For 11 crystals of space group P-3m1 that contain selenium, the lattice parameter a, formation energy and band gap below were calculated with optB88-vdW in CP2K. The mean atomic mass follows directly from the formula and is not a calculated value.

```
crystal     a (Å)  formation energy (eV/atom)  mean atomic mass (u)  band gap (eV)
GeSn2Te2Se   4.42                      -0.293                107.37           0.24
Hf5Se8S2     3.74                      -1.533                105.89           0.53
TiMo2Se6     3.42                      -0.668                 79.29           0.00
Sn3Se2S4     3.82                      -0.404                 71.37           0.50
Hf3Se2S4     3.68                      -1.732                 91.29           0.28
Al2GaInSe6   3.91                      -0.620                 71.23           0.00
Y2GaInSe6    4.56                      -0.952                 83.62           0.00
Sc2GaInSe6   4.34                      -0.968                 74.83           0.00
Ge3Se2S4     3.55                      -0.248                 56.01           0.00
GaInSe2      3.96                      -0.534                 85.62           0.17
PtSnSe4      3.86                      -0.320                104.95           0.00
```

Of these, Ge3Se2S4 has the highest formation energy (-0.248 eV/atom) and Hf3Se2S4 the lowest formation energy (-1.732 eV/atom). Here the band gap does not follow the formation energy in any clear pattern. Averaged over the 3 crystals that contain tin, the formation energy is -0.339 eV/atom, against -0.907 eV/atom for the others.